# Computed net spin moments per atom for crystals of space group P4/mmm that contain oxygen

Listed below are the net spin moments per atom of 10 crystals of space group P4/mmm that contain oxygen, as calculated with r2SCAN in VASP. For the crystal structures, a prior relaxation with PBE was used. Of the listed quantities, only the mean atomic mass is not a calculated result, since the formula fixes it.

\begin{tabular}{lrr}
\hline
crystal & mean atomic mass (u) & net moment per atom (μB) \\
\hline
SrFe2SnO6 & 41.40 & 0.77 \\
LaAl2FeO6 & 34.47 & 0.50 \\
Sr2NbFeO6 & 42.00 & 0.47 \\
Sr2MnSnO6 & 44.49 & 0.31 \\
Ba2RuSnO6 & 59.04 & 0.23 \\
AlRuBi2O6 & 64.20 & 0.13 \\
La2AlRuO6 & 50.19 & 0.10 \\
Ba3Ti2TaO9 & 55.51 & 0.05 \\
Ba2MnHgO4 & 74.27 & 0.00 \\
MnHgPb2O4 & 91.74 & 0.00 \\
\hline
\end{tabular}

Crystals with a larger net spin moment per atom mostly have a lower mean atomic mass, though not every pair follows this. Not every pair follows this. Ba2RuSnO6 has a larger net spin moment per atom than La2AlRuO6, 0.23 μB against 0.10 μB, yet its mean atomic mass is higher: 59.04 u against 50.19 u. The 3 crystals that contain iron have a mean net spin moment per atom of 0.58 μB. For the others, the mean is 0.12 μB.